A computational survey of formation energy, mean nearest-neighbour distance and density in crystals of space group P3m1

Calculated values of the formation energy, mean nearest-neighbour distance and density are presented for 15 crystals of space group P3m1. The calculations were carried out with UPET at the PET-MAD-S 1.6+D3(BJ) level. The mean atomic mass is not a calculated quantity but follows directly from the chemical formula.

| crystal | formation energy (eV/atom) | mean nearest-neighbour distance (Å) | mean atomic mass (u) | density (g/cm³) |
|---|---|---|---|---|
| Hf3TiSe4S4 | −1.6417 | 2.554 | 85.62 | 6.225 |
| Zn3SeS2 | −0.9808 | 2.345 | 56.54 | 4.630 |
| HfSn3SeS7 | −0.8814 | 2.573 | 69.83 | 4.986 |
| Al8Se7S | −0.8368 | 2.428 | 50.04 | 3.394 |
| WSeS | −0.8124 | 2.450 | 98.29 | 8.461 |
| TiPbN2 | −0.6701 | 2.008 | 70.77 | 7.042 |
| MgGeN2 | −0.5983 | 1.867 | 31.24 | 4.394 |
| Mo4Te3Se5 | −0.5646 | 2.580 | 96.79 | 7.166 |
| AlGaInP3 | −0.5030 | 2.382 | 50.74 | 3.867 |
| AlGa2As3 | −0.4944 | 2.441 | 65.20 | 4.814 |
| Ga7InAs8 | −0.4077 | 2.456 | 75.14 | 5.390 |
| SbTeI | −0.4036 | 3.052 | 125.42 | 5.773 |
| GaInAs2 | −0.3655 | 2.493 | 83.60 | 5.498 |
| Al2InBP4 | −0.2917 | 2.250 | 37.94 | 3.262 |
| CuAuIBr | −0.1793 | 2.679 | 116.83 | 7.482 |

A higher mean atomic mass is, for the most part, accompanied by a higher density. Comparing SbTeI with Mo4Te3Se5 illustrates a departure from the trend. With a mean atomic mass of 125.42 u against 96.79 u, SbTeI might be expected to follow the pattern, yet its density of 5.773 g/cm³ is lower than the 7.166 g/cm³ found for Mo4Te3Se5.

SbTeI has the heavier atoms yet the lower density, a result attributable to its volume per atom of 36.076 Å³, compared with 22.428 Å³ for Mo4Te3Se5. The tendency is broken too by Al8Se7S relative to MgGeN2: despite the higher mean atomic mass of Al8Se7S (50.04 u, against 31.24 u for MgGeN2), the density of Al8Se7S (3.394 g/cm³) is lower than that of MgGeN2 (4.394 g/cm³). Although its atoms are heavier, Al8Se7S is the less dense of the two because they occupy more space, with a volume per atom of 24.488 Å³ against 11.805 Å³ for MgGeN2. The highest density in the table belongs to WSeS (8.461 g/cm³), and the lowest to Al2InBP4 (3.262 g/cm³). The mean density is 3.834 g/cm³ for the 4 crystals that contain aluminium and 6.095 g/cm³ for all others.